The table lists the elastic constant C11, transverse speed of sound, elastic constant C12 and shear modulus of 10 crystals that contain rhodium. All values were calculated with PBEsol in the unnamed code.

| crystal | C11 (GPa) | transverse speed of sound (km/s) | C12 (GPa) | shear modulus (GPa) |
|---|---|---|---|---|
| NbCo2Rh (P4/mmm) | 416.58 | 3.79 | 206 | 150 |
| NbRhIr2 (P4/mmm) | 533.60 | 3.49 | 211 | 203 |
| Al2RhOs (Heusler) | 398.61 | 3.48 | 148 | 131 |
| NbAlCoRh (P4mm) | 354.90 | 3.44 | 131 | 104 |
| RhSi (P2_13) | 361.37 | 3.34 | 190 | 95 |
| NbAlCuRh (P4mm) | 295.43 | 3.30 | 133 | 93 |
| AlRhRuW (P4mm) | 473.78 | 3.27 | 111 | 133 |
| Al3PtRhRu (P4mm) | 306.92 | 3.18 | 191 | 100 |
| Nb6CoRh (Pm-3) | 399.03 | 3.14 | 120 | 90 |
| Al3Rh (Cu3Au type) | 216.60 | 3.12 | 113 | 52 |

The shear modulus ranges from 52 GPa for Al3Rh to 203 GPa for NbRhIr2. As a tendency, the transverse speed of sound is higher in crystals whose shear modulus is higher. This does not hold for every pair. Compare AlRhRuW with NbAlCoRh. The shear modulus is higher for AlRhRuW (133 GPa) than for NbAlCoRh (104 GPa). Still, the transverse speed of sound of AlRhRuW is lower, at 3.27 km/s against 3.44 km/s. These results say nothing about whether each crystal can be made. Some have so far only been described on paper.